The table below lists 9 films that contain tantalum with their density of states near the Fermi level and work function, all of them calculated with LDA in VASP 6.6.1.

| crystal | crystal structure | film | DOS within 0.2 eV of the Fermi level (states/eV per atom) | work function (eV) |
|---|---|---|---|---|
| TaN(10-10) | P-62m | 7.4 Å | 0.38 | 4.55 |
| TaNbN2(100) | Imm2 | 5.8 Å | 0.62 | 4.44 |
| TaW(100) | Cmmm | 11.1 Å | 1.07 | 4.32 |
| TiTaGe2(010) | Amm2 | 8.9 Å | 0.79 | 4.02 |
| Hf2Ta3(100) | C2/m | 13.8 Å | 1.18 | 3.61 |
| Ta2NbN3(010) | Ima2 | 13.4 Å | 0.37 | 4.77 |
| TaRe(100) | Cmmm | 7.9 Å | 1.05 | 4.32 |
| Ta2Ni(101) | I4/mcm | 9.4 Å | 1.06 | 4.53 |
| TiTaNbC3(11-20) | P3m1 | 6.2 Å | 0.47 | 4.36 |

Hf2Ta3(100) comes out with the highest density of states near the Fermi level in the table, 1.18 states/eV per atom, while Ta2NbN3(010) has the lowest, 0.37 states/eV per atom. Looking across the table, a larger work function tends to come with a lower density of states near the Fermi level. Compare Ta2Ni(101) with TiTaGe2(010). The work function is larger for Ta2Ni(101) (4.53 eV against 4.02 eV), but the density of states near the Fermi level of Ta2Ni(101) is higher (1.06 states/eV per atom against 0.79 states/eV per atom). TaRe(100) and TiTaNbC3(11-20) have nearly the same work function, 4.32 eV and 4.36 eV, yet their densities of states near the Fermi level are clearly apart, at 1.05 states/eV per atom and 0.47 states/eV per atom. Of the crystals here, 3 contain nitrogen. Their mean density of states near the Fermi level is 0.46 states/eV per atom, against 0.94 states/eV per atom for the others.